For this report I calculated the density, effective hole mass, elastic constant C11 and elastic constant C33 of 16 crystals that contain silicon, using PBE in GPAW 26.7.0, and the results are gathered in the table below.

| crystal | structure | density (g/cm³) | hole mass (mₑ) | C11 (GPa) | C33 (GPa) |
|---|---|---|---|---|---|
| Ti3Pt3SiGe2 | P3m1 | 9.442 | 0.7 | 252 | 266 |
| HfSi2SnO8 | I-4m2 | 6.002 | 2.4 | 361 | 437 |
| ZnSiN2 | P3m1 | 4.675 | 0.6 | 301 | 369 |
| ZnSiAs2 | I-42d | 4.541 | 0.1 | 107 | 104 |
| Si4SnC5 | P3m1 | 4.152 | 0.6 | 407 | 476 |
| Si5SnC6 | P31m | 4.030 | 0.6 | 435 | 480 |
| BeSiAs2 | I-42d | 3.998 | 0.2 | 133 | 135 |
| MgSiO3 | R3c | 3.829 | 1.8 | 441 | 360 |
| SiGe | wurtzite | 3.789 | 0.2 | 157 | 178 |
| Si7Ge5 | P3m1 | 3.550 | 0.1 | 162 | 183 |
| Si2Ge | P-3m1 | 3.310 | 0.2 | 163 | 170 |
| SiC | wurtzite | 3.155 | 0.7 | 492 | 532 |
| SiC | P6_3mc | 3.152 | 0.6 | 483 | 531 |
| Si3N4 | P6_3/m | 3.101 | 1.0 | 398 | 517 |
| Si7Ge | P-4m2 | 2.675 | 0.2 | 174 | 146 |
| SiGeS4 | I-4 | 2.612 | 1.3 | 43 | 41 |

Of the crystals in the table, SiC (wurtzite) has the highest elastic constant C11 (492 GPa) and SiGeS4 has the lowest elastic constant C11 (43 GPa). There is a general tendency for the elastic constant C11 to be higher where the elastic constant C33 is higher.

Si3N4 and MgSiO3 are a case where the tendency fails, since Si3N4 has the higher elastic constant C33 (517 GPa compared with 360 GPa) but an elastic constant C11 that is lower (398 GPa compared with 441 GPa). For the 4 crystals that contain carbon, the average elastic constant C11 comes to 454 GPa, against 224 GPa for the remaining crystals.